**Films with (100) faces: band gap and electron affinity**

We run SIESTA with PBE on 14 films with (100) faces and report their calculated band gap and electron affinity in the table. The crystal structures stem from an earlier PBEsol relaxation.

```
crystal	crystal structure	film	band gap (eV)	electron affinity (eV)
Cs5Br4Cl(100)	I4/m	11.3 Å	4.5	0.679
LaClO(100)	P4/nmm	6.1 Å	4.0	1.100
Sr2HfTiO6(100)	I4/m	5.6 Å	3.6	1.431
NaMgF3(100)	Pnma	11.0 Å	6.0	1.873
K2PtH4(100)	I4/mmm	11.3 Å	2.6	2.059
Sc5InN6(100)	C2/m	9.5 Å	0.6	2.555
Si2Ge3Sn(100)	I-4m2	6.1 Å, H-capped	1.1	3.311
MgZnHgTe3(100)	Imm2	6.7 Å	1.6	3.437
GaIn2P3(100)	I-4m2	4.0 Å	1.6	3.631
AlGaO3(100)	C2/m	5.8 Å	3.1	3.728
NbBiTe4(100)	Pmn2_1	3.8 Å	1.4	3.829
Al3In2P5(100)	Imm2	8.0 Å	1.5	3.968
BaHfTe3(100)	Pnma	16.1 Å	0.7	4.310
GaIn4P5(100)	Imm2	6.1 Å	0.6	4.499
```

At 4.499 eV, the electron affinity of GaIn4P5(100) exceeds that of every other crystal here, and at 0.679 eV, the electron affinity of Cs5Br4Cl(100) falls below all the rest. A larger band gap tends to go with a smaller electron affinity in this set. One exception involves Al3In2P5(100) and Sc5InN6(100). The band gap of Al3In2P5(100) is larger (1.5 eV against 0.6 eV), but its electron affinity is larger (3.968 eV against 2.555 eV). Splitting the table, we find a mean electron affinity of 4.033 eV for the 3 crystals that contain phosphorus and of 2.574 eV for all others.